The following table gives the density of states near the Fermi level and work function of 21 films that contain carbon. Every value in it was calculated with PBEsol in VASP.

```
crystal,crystal structure,film,DOS within 0.2 eV of the Fermi level (states/eV per atom),work function (eV)
GeC3N4(010),–,"11 Å, Ge at the surface",0.186,4.87
Si2GeSnC2(100),Imm2,9.3 Å,0.239,4.40
Si3Ge2C(100),I-4m2,7.2 Å,0.245,4.73
TaSiC2(11-20),P3m1,9.6 Å,0.299,4.03
ZrNbC2(10-10),R-3m,3.7 Å,0.319,3.20
Ga10In3C2(0001),–,"12 Å, In at the surface",0.325,3.60
Ta2VC3(010),C2/c,9.3 Å,0.427,4.26
TiC(110),rock salt,7.6 Å,0.428,4.11
Ta2GaC(10-10),P6_3/mmc,13.4 Å,0.434,4.28
TiTaCN(11-20),R3m,7.7 Å,0.437,3.67
ZrTi2CN2(11-20),P3m1,9.3 Å,0.449,3.24
NbC(11-20),P6_3/mmc,4.7 Å,0.507,4.10
Ti2NbW3C6(010),C2/m,4.6 Å,0.513,4.29
W2C(001),Pbcn,10.4 Å,0.641,4.02
Hf2V2CN3(010),C2/m,7.7 Å,0.650,3.73
Nb2V2CN3(100),Imm2,7.2 Å,0.675,4.11
Zr4CN3(010),C2/m,4.8 Å,0.681,3.49
TiNbC2(10-10),R-3m,4.5 Å,0.708,4.17
Ta2W2CN3(11-20),P3m1,4.4 Å,0.721,4.31
MnCoTeC(100),Pmn2_1,4.4 Å,0.831,4.67
HfTiC(11-20),R3m,6.3 Å,0.975,3.21
```

- I find the highest density of states near the Fermi level for HfTiC(11-20), at 0.975 states/eV per atom, and the lowest for GeC3N4(010), at 0.186 states/eV per atom.
- In this set, the work function and the density of states near the Fermi level appear to vary independently of each other.
- The mean density of states near the Fermi level is 0.223 states/eV per atom for the 3 crystals that contain germanium and 0.557 states/eV per atom for all others.